Crystals of space group P-3m1: calculated minimum direct gaps

Using FLEUR at the PBE level, I obtained the minimum direct gaps for 8 crystals of space group P-3m1, as tabulated below. The geometries come from an earlier relaxation with LDA, not from the method used for the properties. The mean atomic mass is taken from the formula of each crystal and does not come from the computations.

| crystal | minimum direct gap (eV) | mean atomic mass (u) |
|---|---|---|
| Pb3SeS2 | 0.184 | 127.45 |
| Sc5GaN6 | 1.188 | 31.55 |
| Sc5InN6 | 1.234 | 35.30 |
| MgBe2As2 | 2.524 | 38.43 |
| MgBe2P2 | 2.757 | 20.86 |
| Ca5ZnO6 | 3.653 | 30.15 |
| Mg5ZnO6 | 3.793 | 23.57 |
| MgBe2N2 | 5.405 | 14.07 |

MgBe2N2 shows the largest minimum direct gap in the table, 5.405 eV, while Pb3SeS2 shows the smallest, 0.184 eV. A higher mean atomic mass mostly goes along with a smaller minimum direct gap in this set. Compare MgBe2As2 and Sc5GaN6. The mean atomic mass of MgBe2As2 is higher (38.43 u against 31.55 u), but its minimum direct gap is larger (2.524 eV against 1.188 eV), contrary to the tendency. The mean minimum direct gap is 3.620 eV for the 4 crystals that contain magnesium and 1.565 eV for those that do not. The minimum direct gap decreases monotonically in the series MgBe2N2 5.405 eV, MgBe2P2 2.757 eV, MgBe2As2 2.524 eV.